This table covers 16 crystals that contain nitrogen. For each it gives Young's modulus, elastic constant C11 and Debye temperature, as calculated with PET-MAD-S 1.6 using UPET.

| crystal | Young's modulus (GPa) | C11 (GPa) | elastic Debye temperature (K) |
|---|---|---|---|
| VN (WC type) | 603.8 | 624 | 1027.24 |
| YAlN2 (P4/mmm) | 330.4 | 368 | 759.03 |
| TiNb5N6 (R32) | 448.3 | 489 | 735.19 |
| Zr4C3N (Pm-3m) | 386.9 | 471 | 689.04 |
| Ti2MoCN2 (I4/mmm) | 309.1 | 460 | 660.75 |
| Y2Sc2InN5 (I4/mmm) | 295.3 | 341 | 644.59 |
| Ga2InN3 (P-3m1) | 300.3 | 413 | 587.25 |
| ZrWN2 (P-6) | 385.4 | 450 | 548.40 |
| Zr4Hf3C2N5 (I4mm) | 346.7 | 390 | 547.66 |
| Hf4C3N (Pm-3m) | 419.7 | 517 | 526.59 |
| In4CN3 (Pm-3m) | 230.4 | 270 | 466.78 |
| W2MoN3 (P-6m2) | 319.8 | 504 | 456.39 |
| Ga2In2N3F3 (R3) | 119.8 | 265 | 396.86 |
| ThNCl (P4/nmm) | 114.2 | 165 | 292.25 |
| SrHgN (P4_2/mmc) | 69.7 | 131 | 221.96 |
| V4N (Pm-3m) | 27.6 | 240 | 184.94 |

VN has the highest Debye temperature in the table, 1027.24 K. V4N has the lowest Debye temperature, 184.94 K. A higher Young's modulus goes with a higher Debye temperature in most cases here. Compare Hf4C3N and Ti2MoCN2. The Young's modulus is higher for Hf4C3N (419.7 GPa) than for Ti2MoCN2 (309.1 GPa). The Debye temperature is lower for Hf4C3N (526.59 K) than for Ti2MoCN2 (660.75 K).